The table holds calculated density of states near the Fermi level, volume per atom and density for 9 crystals that contain germanium. The method was LDA, and the program was VASP 6.6.1. The mean atomic mass needs no calculation of the crystal. The formula is enough.

| crystal | structure | mean atomic mass (u) | DOS within 0.2 eV of the Fermi level (states/eV per atom) | volume per atom (Å³) | density (g/cm³) |
|---|---|---|---|---|---|
| TiSiGe | Fdd2 | 49.5 | 0.36 | 14.3 | 5.74 |
| Ti3Co3Si2Ge | P-62m | 49.9 | 0.74 | 12.5 | 6.61 |
| ZrTiSiGe | Pmm2 | 60.0 | 0.40 | 16.4 | 6.09 |
| MnFeGe | P6_3/mmc | 61.1 | 0.79 | 11.4 | 8.93 |
| Ti3Pd3Si2Ge | P-62m | 65.7 | 0.53 | 14.5 | 7.53 |
| LaNi2Ge2 | I4/mmm | 80.3 | 0.77 | 16.6 | 8.05 |
| Ge3Sn | P-4m2 | 84.1 | 0.05 | 25.4 | 5.51 |
| GeSn9 | R3m | 114.1 | 0.08 | 32.7 | 5.79 |
| ZrWGe | Ima2 | 115.9 | 0.52 | 16.8 | 11.47 |

There is a trend. A higher density of states near the Fermi level tends to go with a higher density. Compare Ti3Co3Si2Ge and ZrWGe. The density of states near the Fermi level is higher for Ti3Co3Si2Ge, 0.74 states/eV per atom against 0.52 states/eV per atom. Still, the density of Ti3Co3Si2Ge is lower, 6.61 g/cm³ against 11.47 g/cm³.